## Table of calculated mean nearest-neighbour distance and band gap for crystals that contain selenium

We calculated the mean nearest-neighbour distance and band gap of 14 crystals that contain selenium using PBEsol as implemented in Quantum ESPRESSO, and the results are collected in the following table. The mean atomic mass given in the table follows from the composition alone and does not depend on the calculations.

| crystal | structure | mean nearest-neighbour distance (Å) | mean atomic mass (u) | band gap (eV) |
|---|---|---|---|---|
| SiSe2 | P3_121 | 2.30 | 62 | 1.43 |
| NbCu3Se2S2 | Cmm2 | 2.34 | 63 | 1.42 |
| TiSe | WC type | 2.57 | 63 | 0.00 |
| Ge2SeS | P4/mmm | 2.73 | 64 | 0.00 |
| VSe | Cmcm | 2.55 | 65 | 0.22 |
| AlAgSe2 | R-3m | 2.47 | 73 | 0.89 |
| Sc3PbSe4 | Pm-3m | 2.80 | 82 | 0.00 |
| Zr3HfSe8 | P-43m | 2.66 | 90 | 0.43 |
| Zn4Te3Se | P-4m2 | 2.57 | 90 | 1.07 |
| NaAuSe | P4/nmm | 2.86 | 100 | 0.00 |
| TaSbSe5 | I4mm | 2.49 | 100 | 0.00 |
| Hf3Nb2Se10 | I4/mmm | 2.76 | 101 | 0.00 |
| In2HgSe4 | Aem2 | 2.59 | 107 | 0.23 |
| GeSn2Te2Se | P-3m1 | 2.97 | 107 | 0.00 |

Across the table, the band gap generally runs opposite to the mean nearest-neighbour distance: where the mean nearest-neighbour distance is larger, the band gap is usually smaller. Not all pairs follow the trend. For Zr3HfSe8, the mean nearest-neighbour distance is larger than for TaSbSe5 (2.66 Å against 2.49 Å), while the band gap of Zr3HfSe8 (0.43 eV) is larger than that of TaSbSe5 (0.00 eV).